### Band gaps computed for a set of crystals that contain nitrogen

Calculations with vdW-DF-cx in SIESTA 5.4.2 gave the band gaps of the 7 crystals that contain nitrogen listed here. The geometries had been relaxed with a different method, rVV10, prior to these calculations. The mean atomic mass was not a result of the calculations. It followed directly from the formula.

| crystal | structure | mean atomic mass (u) | band gap (eV) |
|---|---|---|---|
| B2SbN | C2/m | 39 | 0.00 |
| B2AsN | C2/m | 28 | 0.00 |
| InB2N3 | Amm2 | 30 | 0.00 |
| ScB2N3 | Amm2 | 18 | 0.26 |
| B2PN | C2/m | 17 | 0.69 |
| AlGa2BN4 | Cm | 29 | 2.03 |
| AlB2N3 | Amm2 | 15 | 2.54 |

Crystals with a higher mean atomic mass mostly had a smaller band gap. One exception was AlGa2BN4: its mean atomic mass was higher than that of ScB2N3 (29 u against 18 u), yet its band gap was larger (2.03 eV against 0.26 eV).